# Calculated values of minimum optical phonon frequency and density of states near the Fermi level for crystals of space group P4/mmm that contain iridium

I computed the minimum optical phonon frequency and density of states near the Fermi level of 8 crystals of space group P4/mmm that contain iridium at the r2SCAN level with the unnamed code, and the table below summarizes the values.

```
crystal    min. optical phonon at Γ (cm⁻¹)  DOS within 0.2 eV of the Fermi level (states/eV per atom)
TaCo2Ir                                129                                                       0.60
Mn6NiIrN2                             -124                                                       1.18
NbCu2Ir                                122                                                       0.90
Ti2AlIr                                122                                                       0.89
Ta2IrW                                 110                                                       0.58
PtIr                                   139                                                       1.31
AlIr2W                                 114                                                       0.21
TiAgIr2                                 91                                                       0.78
```

I obtain the highest density of states near the Fermi level for PtIr, with 1.31 states/eV per atom, and the lowest for AlIr2W, with 0.21 states/eV per atom. Within this set, the minimum optical phonon frequency and the density of states near the Fermi level vary without any evident connection. Following common practice, I report imaginary phonon frequencies as negative numbers in the table. Any such value indicates that the structure is not stable in this form.